This table holds calculated values, not measured ones: the volume per atom and density of 14 crystals of space group Amm2, obtained with PBE in VASP 6.6.1. The column for mean atomic mass needs no calculation. It follows from the formula of each crystal.

| crystal | volume per atom (Å³) | density (g/cm³) | mean atomic mass (u) |
|---|---|---|---|
| In3Sb2As | 30.2 | 6.07 | 110.48 |
| Al3B2Sb | 15.7 | 3.96 | 37.39 |
| In4SbAs3 | 31.3 | 5.34 | 100.73 |
| SrHf2O5 | 13.9 | 7.84 | 65.57 |
| Ge2Sb2Se | 33.9 | 4.59 | 93.55 |
| TiMoSi4 | 14.2 | 4.97 | 42.69 |
| MoSi4 | 15.8 | 4.37 | 41.66 |
| AgSn2SeI3 | 36.6 | 5.22 | 114.99 |
| Ga4PN3 | 13.9 | 5.25 | 43.99 |
| MoH6 | 7.6 | 3.20 | 14.57 |
| GaSeF | 26.1 | 3.56 | 55.90 |
| SnBi2O5 | 29.6 | 4.33 | 77.08 |
| SrMg6Si | 25.1 | 2.16 | 32.69 |
| SrLaMg6 | 29.1 | 2.65 | 46.55 |

- As a tendency, the mean atomic mass and the volume per atom rise together in this table.
- Compare SrHf2O5 with SrMg6Si. Although SrHf2O5 has the higher mean atomic mass, 65.57 u against 32.69 u, its volume per atom of 13.9 Å³ is smaller than that of SrMg6Si, 25.1 Å³.
- I find the largest volume per atom for AgSn2SeI3, 36.6 Å³, and the smallest for MoH6, 7.6 Å³.